# Lattice parameter a, density of states near the Fermi level, elastic constant C12 and Fermi velocity calculated for crystals of the CsCl type

The table below lists the lattice parameter a, density of states near the Fermi level, elastic constant C12 and Fermi velocity of 12 crystals of the CsCl type, all calculated with AM05 in SIESTA.

| crystal | a (Å) | DOS within 0.2 eV of the Fermi level (states/eV per atom) | C12 (GPa) | mean Fermi velocity (×10⁵ m/s) |
|---|---|---|---|---|
| HfCu | 3.19 | 1.44 | 141 | 2.652 |
| HfAu | 3.35 | 1.20 | 166 | 3.985 |
| ScAg | 3.38 | 0.83 | 81 | 4.475 |
| SrMg | 4.13 | 0.82 | 17 | 4.955 |
| SrCd | 3.98 | 0.65 | 23 | 6.041 |
| YAu | 3.53 | 0.60 | 81 | 6.167 |
| SrTl | 4.05 | 0.56 | 21 | 7.981 |
| SrHg | 3.87 | 0.55 | 37 | 6.636 |
| LuAu | 3.48 | 0.48 | 90 | 7.196 |
| NaCd | 3.68 | 0.42 | 23 | 10.397 |
| NaZn | 3.53 | 0.42 | 29 | 10.034 |
| MgAg | 3.30 | 0.29 | 60 | 13.001 |

On the whole, the elastic constant C12 is lower where the lattice parameter a is larger. This is a tendency, not a strict law. One departure from the rule is found in LuAu, whose lattice parameter a of 3.48 Å is larger than the 3.30 Å of MgAg, while its elastic constant C12 of 90 GPa is higher than the 60 GPa of MgAg. A similar lattice parameter a does not mean a similar elastic constant C12, as HfAu and ScAg show. Their lattice parameter a is 3.35 Å and 3.38 Å, their elastic constant C12 166 GPa and 81 GPa. The highest elastic constant C12 in the table belongs to HfAu (166 GPa), the lowest to SrMg (17 GPa). Among the 3 crystals that contain gold, the mean elastic constant C12 is 112 GPa. The remaining crystals have a mean of 48 GPa.